# Crystals that contain nitrogen: formation energy, maximum zone-centre phonon frequency without LO shift, elastic constant C33 and bulk modulus

Using UPET 0.3.1 at the PET-MAD-S 1.6 level, we calculated the formation energy, maximum zone-centre phonon frequency without LO shift, elastic constant C33 and bulk modulus of 10 crystals that contain nitrogen. The values are listed below.

| crystal | formation energy (eV/atom) | max. phonon at Γ, no LO shift (cm⁻¹) | C33 (GPa) | bulk modulus (GPa) |
|---|---|---|---|---|
| Ga5Sb4N (I-4) | -0.15 | 485.9 | 94.8 | 59.2 |
| CaMgNF (I-4m2) | -2.06 | 549.8 | 120.8 | 88.0 |
| CuSbN2 (I-42d) | 0.50 | 638.9 | 194.2 | 136.3 |
| ScIn5N6 (P3m1) | -0.42 | 622.8 | 202.6 | 138.0 |
| AlGa5P2N4 (P3m1) | -0.50 | 683.2 | 290.2 | 139.2 |
| AgPN2 (I-42d) | -0.20 | 1067.7 | 248.2 | 184.5 |
| ScAl2Ga3N6 (P3m1) | -1.17 | 826.2 | 342.7 | 184.8 |
| AlN (wurtzite) | -1.65 | 733.6 | 358.0 | 192.8 |
| YSc2Al2N5 (R-3m) | -1.75 | 736.7 | 460.1 | 203.0 |
| HfNb4C2N3 (R3m) | -1.13 | 621.3 | 376.5 | 268.1 |

The bulk modulus ranges from 59.2 GPa for Ga5Sb4N to 268.1 GPa for HfNb4C2N3. The elastic constant C33 and the bulk modulus broadly move together. A crystal with a higher elastic constant C33 will usually have a higher bulk modulus, though not always. Compare AlGa5P2N4 with AgPN2: AlGa5P2N4 has the higher elastic constant C33 (290.2 GPa against 248.2 GPa) but the lower bulk modulus (139.2 GPa against 184.5 GPa).